Calculated values of work function and surface energy for films that contain zirconium

Using GPAW 26.7.0 with PBE, I obtained the work function and surface energy of 7 films that contain zirconium, listed in the table below.

| crystal | crystal structure | film | work function (eV) | surface energy (J/m²) |
|---|---|---|---|---|
| Zr2CN(110) | P4/mmm | 7.0 Å | 2.954 | 1.5 |
| ZrTiGe2(010) | Amm2 | 3.9 Å | 3.955 | 1.6 |
| Zr2CO(10-10) | R-3m | 4.7 Å | 3.766 | 2.3 |
| ZrSi(001) | Cmcm | 5.7 Å | 3.791 | 1.8 |
| Cs2ZrAsP(010) | Immm | 8.0 Å | 2.894 | 0.3 |
| ZrTi5N6(100) | C2/m | 19.5 Å | 2.980 | 1.5 |
| Zr2HfN3(010) | Pmmn | 6.9 Å | 2.189 | 1.4 |

Crystals with a larger work function tend to have a higher surface energy as well, although the trend is not without exceptions. The tendency does not hold for ZrTiGe2(010) and Zr2CO(10-10). The work function of ZrTiGe2(010) is larger (3.955 eV, against 3.766 eV for Zr2CO(10-10)). Its surface energy is lower (1.6 J/m², against 2.3 J/m²). The lowest surface energy in this set is that of Cs2ZrAsP(010) (0.3 J/m²), and the highest is that of Zr2CO(10-10) (2.3 J/m²).